Computed band gaps of crystals of space group R3m that contain sulfur

For 10 crystals of space group R3m that contain sulfur, we calculated band gaps with PBEsol as implemented in GPAW, and the results are collected below. For the structures, we relied on a prior relaxation with PBE+D3(BJ). The mean atomic mass in the table is not a calculated result: it follows directly from the chemical formula.

\begin{tabular}{lrr}
\hline
crystal & mean atomic mass (u) & band gap (eV) \\
\hline
MoTeS & 85.2 & 0.31 \\
WTeS & 114.5 & 0.49 \\
ReTeS & 115.3 & 0.00 \\
BiSbS3 & 85.4 & 0.29 \\
NbS2 & 52.3 & 0.00 \\
Bi2Te2S & 141.0 & 0.52 \\
TaTeS & 113.5 & 0.00 \\
Al2SeS & 41.2 & 1.16 \\
Ni2TeS & 69.3 & 0.00 \\
ScSbTe2S & 90.8 & 0.00 \\
\hline
\end{tabular}

There is no obvious pattern linking the band gap to the mean atomic mass in these results.